**Crystals that contain vanadium: elastic constant C44 and elastic constant C12**

We calculated the elastic constant C44 and elastic constant C12 of 7 crystals that contain vanadium. The method was SevenNet-l3i5, and the program was SevenNet. The mean atomic mass is not a calculated result. It follows directly from the chemical formula.

```
crystal     structure  C44 (GPa)  C12 (GPa)  mean atomic mass (u)
VAlFe2        Heusler       64.2        187                  47.4
Hf2V2SiGe        P4mm       62.5        166                  93.3
V6FePd           Pm-3       60.4        162                  58.5
VPd3       Cu3Au type       90.2        151                  92.6
TaVO4           I-4m2       35.4        148                  49.3
ZrVC              R3m       25.5        140                  51.4
V2SnC        P6_3/mmc       44.6        130                  58.2
```

Of all crystals listed, VAlFe2 has the highest elastic constant C12 (187 GPa). V2SnC has the lowest elastic constant C12 (130 GPa). The elastic constant C44 generally increases with the elastic constant C12. This holds for most, though not necessarily all, of the crystals. Compare Hf2V2SiGe with VPd3. The elastic constant C12 is 166 GPa for Hf2V2SiGe and 151 GPa for VPd3. The elastic constant C44, however, is 62.5 GPa for Hf2V2SiGe and 90.2 GPa for VPd3, so that of Hf2V2SiGe is lower.